**Calculated mean nearest-neighbour distance and surface energy of films that contain nickel**

Below are mean nearest-neighbour distance and surface energy of 12 films that contain nickel, calculated with SevenNet-0 using SevenNet.

| crystal | crystal structure | film | mean nearest-neighbour distance (Å) | surface energy (J/m²) |
|---|---|---|---|---|
| TiNiWMo(110) | F-43m | 8.7 Å | 2.545 | 2.14 |
| CoNi(110) | P4/mmm | 6.9 Å | 2.434 | 2.08 |
| Co2NiPt3(100) | C2/m | 19.6 Å | 2.592 | 1.50 |
| Mn2ZnNi(110) | P4/mmm | 8.2 Å | 2.487 | 1.45 |
| Ti3TaAl6Ni2(100) | P2/m | 13.5 Å | 2.554 | 1.42 |
| TiNiSiGe(100) | Pmn2_1 | 3.9 Å | 2.411 | 1.09 |
| TiNiGe2(100) | Pmn2_1 | 3.9 Å | 2.407 | 1.02 |
| Mg3NiC4(010) | Immm | 6.5 Å | 1.739 | 1.00 |
| NiPtGe2(100) | Pmn2_1 | 5.5 Å | 2.407 | 0.95 |
| CaNiGe(100) | P4/nmm | 12.4 Å | 2.561 | 0.73 |
| In2Ni3Bi2(001) | C2/m | 15.4 Å | 2.602 | 0.56 |
| NiPt3S4(110) | Pmmm | 14.9 Å | 2.254 | 0.44 |

Surface energy does not follow mean nearest-neighbour distance in any clear way here. Surface energy ranges from 0.44 J/m² for NiPt3S4(110) up to 2.14 J/m² for TiNiWMo(110).